Comparing formation energy, volume per atom and elastic constant C11 across crystals that contain chromium

The following table covers 10 crystals that contain chromium. It shows their calculated formation energy, volume per atom and elastic constant C11, obtained with r2SCAN in the unnamed plane-wave code. The mean atomic mass follows from the formula alone. No calculation of the crystal is needed for it.

| crystal | structure | formation energy (eV/atom) | volume per atom (Å³) | mean atomic mass (u) | C11 (GPa) |
|---|---|---|---|---|---|
| CsLiCrO4 | F-43m | −2.1734 | 19.087 | 37 | 51 |
| CrBiO3 | R32 | −1.6444 | 12.847 | 62 | 247 |
| Ti2CrPt | Heusler | −0.5230 | 14.477 | 86 | 363 |
| TaCrC2 | P4/mmm | −0.3624 | 10.356 | 64 | 570 |
| Cr2N | P-31m | −0.2522 | 9.468 | 39 | 512 |
| TiCrSiC3 | P3m1 | −0.0207 | 11.541 | 27 | 340 |
| CrMoC2 | P4/mmm | 0.0386 | 9.777 | 43 | 545 |
| Ta8Cr | I4/mmm | 0.0617 | 17.335 | 167 | 294 |
| Cr2Ga | I4/mmm | 0.1271 | 12.253 | 58 | 363 |
| Nb5Cr4W | P4/mmm | 0.1528 | 15.151 | 86 | 363 |

For most crystals here, the elastic constant C11 and the volume per atom change in opposite directions. A higher elastic constant C11 usually comes with a smaller volume per atom. The tendency does not hold everywhere. Take Ti2CrPt and TiCrSiC3. The elastic constant C11 of Ti2CrPt is 363 GPa and that of TiCrSiC3 is 340 GPa, so Ti2CrPt has the higher elastic constant C11. Even so, the volume per atom of Ti2CrPt is larger than that of TiCrSiC3, 14.477 Å³ compared with 11.541 Å³. The 3 crystals that contain carbon have a mean elastic constant C11 of 485 GPa. For the rest, the mean is 313 GPa.